The table below lists the density and Debye temperature of 11 crystals of space group C222 that contain tin, calculated with MACE-MPA-0 in MACE 0.3.16.

```
crystal    density (g/cm³)  elastic Debye temperature (K)
Ti3SnO8               4.36                          499.5
CoNiSn8               7.72                          203.3
CoAuSn8               8.26                          168.8
Ge3Sn9O16             5.81                          250.7
NiAuSn8               8.10                          148.7
AuPdSn8               8.19                          126.1
Sn9Pb3O16             6.29                          195.9
Zr2TiSnO8             4.71                          396.7
CoCuSn8               7.58                          177.3
TiSn3O8               5.44                          424.4
CoAgSn8               7.61                          163.6
```

In this set, a higher Debye temperature generally comes with a lower density, although the relation is not strict. CoNiSn8 goes against the trend when set beside CoCuSn8. Its Debye temperature is higher, 203.3 K against 177.3 K, while its density is higher, 7.72 g/cm³ against 7.58 g/cm³. The density grows steadily as we move down the group in CoCuSn8 7.58 g/cm³, CoAgSn8 7.61 g/cm³, CoAuSn8 8.26 g/cm³. If we split the table into crystals that contain titanium and those that do not, the 3 in the first group have a mean density of 4.84 g/cm³ and the rest a mean of 7.45 g/cm³. The density ranges from 4.36 g/cm³ for Ti3SnO8 to 8.26 g/cm³ for CoAuSn8.